The table lists 13 crystals that contain fluorine together with their maximum atomic spin moments, calculated with PBEsol+U in VASP 6.6.1. All calculations use structures relaxed beforehand with PBEsol. The column of mean atomic masses does not derive from the calculations. It follows from the composition given by the formula.

| crystal | mean atomic mass (u) | max. spin moment of an atom (μB) |
|---|---|---|
| MnTl4SnF12 (R-3m) | 67.73 | 2.967 |
| CdCoF4 (Cmmm) | 41.22 | 2.836 |
| CuIrF8 (Imm2) | 40.77 | 1.179 |
| CuRhF8 (Imm2) | 31.84 | 1.083 |
| MnNiF4 (Cmmm) | 31.60 | 4.660 |
| KFeF3 (I4/mcm) | 30.39 | 3.872 |
| CrF2 (P2_1/c) | 30.00 | 3.762 |
| KCrF3 (I4/mcm) | 29.62 | 3.916 |
| MnCrN2F2 (Cmmm) | 28.82 | 3.697 |
| CrNF (Cmmm) | 28.33 | 2.788 |
| AlFeF5 (Immm) | 25.40 | 3.804 |
| Mg3FeF8 (Cmmm) | 23.40 | 3.811 |
| LiVF3 (R3c) | 22.98 | 2.753 |

Within this table, the maximum atomic spin moment and the mean atomic mass show no clear relation. The largest maximum atomic spin moment in the table belongs to MnNiF4, with 4.660 μB, and the smallest to CuRhF8, with 1.083 μB.